Table of crystals of four elements with volume per atom and density

Below are 9 crystals of four elements. The columns give their volume per atom and density. These values come from SevenNet-0 calculations in SevenNet 0.13.0. The mean atomic mass is a property of the formula. The calculations do not produce it.

```
crystal     structure  mean atomic mass (u)  volume per atom (Å³)  density (g/cm³)
Au2HgSiTe4      I-42m                   142                32.011              7.3
HfSi2SnS8        Pmmm                    51                21.012              4.0
Ba2ScTaO6        Pmm2                    60                14.489              6.8
LaAgW2O8         C2/m                    62                14.444              7.1
MgMnNi4Sn2     P4/mmm                    69                14.233              8.0
MgZn2CdO4          P1                    41                14.060              4.9
ScGaInN3         I4mm                    45                12.155              6.2
LiCdPO4          Pnma                    31                12.075              4.2
Zr2TiGeO8         I-4                    36                10.955              5.4
```

Of all crystals here, Au2HgSiTe4 has the largest volume per atom. Its value is 32.011 Å³. The smallest volume per atom is that of Zr2TiGeO8, at 10.955 Å³. The volume per atom mostly grows with the mean atomic mass. A few crystals may break this pattern.

MgMnNi4Sn2 and HfSi2SnS8 go against this tendency. MgMnNi4Sn2 has the higher mean atomic mass, 69 u against 51 u. Yet its volume per atom is smaller, 14.233 Å³ against 21.012 Å³. The 5 crystals that contain oxygen have a mean volume per atom of 13.205 Å³. The remaining crystals average 19.853 Å³.